Values of band gap and ionisation energy in films with (110) faces

Here are 11 films with (110) faces with their band gap and ionisation energy. The values were calculated with PBE+D3(BJ), using VASP. The crystal structures themselves had been relaxed beforehand with a different method, PBEsol.

```
crystal        crystal structure                    film  band gap (eV)  ionisation energy (eV)
SiO2(110)                  I-42d                   8.8 Å          3.695                   8.157
CsI(110)               CsCl type                  12.7 Å          3.504                   4.926
KHS(110)                  P2_1/m                   9.5 Å          3.237                   4.601
SiC(110)             zinc blende         6.2 Å, H-capped          2.445                   5.173
ZnTe(110)            zinc blende                  19.3 Å          1.596                   5.094
GeO2(110)                 rutile                  15.7 Å          1.458                   7.761
GaAs(110)            zinc blende                  22.0 Å          0.741                   4.864
Cu5Cl3F2(110)                  –   9 Å, F at the surface          0.705                   4.750
In2SbAs(110)                   –  9 Å, Sb at the surface          0.654                   4.421
Sn2SeS3(110)                Imm2                  15.7 Å          0.574                   5.827
BP(110)              zinc blende                   9.6 Å          0.479                   5.561
```

If you sort the crystals by ionisation energy, the band gap jumps around without any clear trend. Of the crystals in the table, SiO2(110) has the largest band gap (3.695 eV) and BP(110) the smallest band gap (0.479 eV).